# Comparison of carbon-doped crystals by distance to the site's neighbours and substitution energy

For 11 carbon-doped crystals, the table gives the distance to the site's neighbours and substitution energy. These are calculated values, obtained with SevenNet-0+D3(BJ) in SevenNet.

| crystal | crystal structure | defect | mean distance to neighbours (Å) | substitution energy (eV) |
|---|---|---|---|---|
| Ca2SnO4 | Pbam | C-doped, cell of 56 atoms | 2.0674 | 8.07 |
| Ga4Se3S | P3m1 | C-doped, +2% biaxial strain in the (0001) plane, cell of 32 atoms | 2.0164 | 4.01 |
| Al5GaN6 | P31m | C-doped, cell of 36 atoms | 1.9322 | 3.84 |
| Sc4AlN5 | R-3m | C-doped, cell of 40 atoms | 2.2327 | 3.84 |
| Si3N4 | P6_3/m | C-doped, cell of 28 atoms | 1.7432 | 3.82 |
| GaAlN2 | P3m1 | C-doped, cell of 36 atoms | 1.9381 | 3.80 |
| ScAlInN3 | P3m1 | C-doped, cell of 48 atoms | 2.2348 | 3.55 |
| Sc2AlN3 | P-3m1 | C-doped, cell of 24 atoms | 2.1907 | 3.28 |
| Al2Ga3InN6 | Cm | C-doped, cell of 24 atoms | 2.0300 | 3.24 |
| Sn3N4 | P31c | C-doped, cell of 28 atoms | 2.1087 | 2.67 |
| AlGa3P2N2 | P3m1 | C-doped, cell of 32 atoms | 2.0350 | 1.49 |

The substitution energy does not appear to depend in any clear way on the distance to the site's neighbours for these crystals.

Defect energies are given for neutral defects, with atoms exchanged with the pure elements.